GPAW 26.7.0 calculations at the PW91 level gave the density, lattice parameter a, density of states near the Fermi level and formation energy of the 8 crystals of space group I4/mmm listed here.

```json
[
  {"crystal": "Si2Sn", "density (g/cm³)": 4.9, "a (Å)": 3.3879, "DOS within 0.2 eV of the Fermi level (states/eV per atom)": 0.47, "formation energy (eV/atom)": 0.422},
  {"crystal": "TiAl3", "density (g/cm³)": 3.3, "a (Å)": 3.8493, "DOS within 0.2 eV of the Fermi level (states/eV per atom)": 0.45, "formation energy (eV/atom)": -0.402},
  {"crystal": "TaAl3", "density (g/cm³)": 6.8, "a (Å)": 3.8608, "DOS within 0.2 eV of the Fermi level (states/eV per atom)": 0.16, "formation energy (eV/atom)": -0.321},
  {"crystal": "Li3In", "density (g/cm³)": 3.0, "a (Å)": 4.1597, "DOS within 0.2 eV of the Fermi level (states/eV per atom)": 0.39, "formation energy (eV/atom)": -0.259},
  {"crystal": "LuAu2B2C", "density (g/cm³)": 12.0, "a (Å)": 3.8405, "DOS within 0.2 eV of the Fermi level (states/eV per atom)": 0.23, "formation energy (eV/atom)": -0.074},
  {"crystal": "Li3Pd", "density (g/cm³)": 3.6, "a (Å)": 4.1174, "DOS within 0.2 eV of the Fermi level (states/eV per atom)": 0.30, "formation energy (eV/atom)": -0.318},
  {"crystal": "Li3Ag", "density (g/cm³)": 3.2, "a (Å)": 4.1699, "DOS within 0.2 eV of the Fermi level (states/eV per atom)": 0.37, "formation energy (eV/atom)": -0.176},
  {"crystal": "LuNi2B2C", "density (g/cm³)": 8.5, "a (Å)": 3.4704, "DOS within 0.2 eV of the Fermi level (states/eV per atom)": 0.50, "formation energy (eV/atom)": -0.525}
]
```

Li3Ag has the largest lattice parameter a in the table (4.1699 Å), and Si2Sn has the smallest (3.3879 Å). The lattice parameter a tends to be smaller where the density is higher. Compare LuAu2B2C and Si2Sn: the density is 12.0 g/cm³ against 4.9 g/cm³, the lattice parameter a 3.8405 Å against 3.3879 Å, so LuAu2B2C combines a higher density with a lattice parameter a that is larger.